### Crystals that contain barium: shear modulus and Debye temperature

Given: the shear modulus and Debye temperature of 11 crystals that contain barium, as calculated with MACE-MPA-0 in MACE.

\begin{tabular}{lrrr}
\hline
crystal & structure & shear modulus (GPa) & elastic Debye temperature (K) \\
\hline
Ba2ZrRuO6 & Fm-3m & 81 & 482.1 \\
Ba2NbFeO6 & Fm-3m & 68 & 457.6 \\
BaCaNb2O6 & P4/mmm & 63 & 471.2 \\
Ba2LaNbCu2O8 & P4/mmm & 59 & 417.9 \\
BaSr2Ti3O9 & P3m1 & 59 & 477.5 \\
BaCa3O4 & C2/m & 52 & 462.9 \\
Ba3CdO4 & Pm-3m & 35 & 293.7 \\
BaO & rock salt & 34 & 287.4 \\
Ba2CdO3 & Pnma & 30 & 272.2 \\
Ba4SiGe3O12 & P1 & 25 & 294.8 \\
BaTeO4 & I4\_1/a & 24 & 279.4 \\
\hline
\end{tabular}

- Of these, Ba2ZrRuO6 has the highest shear modulus (81 GPa) and BaTeO4 the lowest shear modulus (24 GPa).
- As a tendency, the shear modulus is higher where the Debye temperature is higher.
- BaSr2Ti3O9 breaks this tendency: its Debye temperature is higher than that of Ba2NbFeO6 (477.5 K against 457.6 K), yet its shear modulus is lower (59 GPa against 68 GPa).
- Split the table: 3 crystals contain niobium, with a mean shear modulus of 63 GPa. The others average 42 GPa.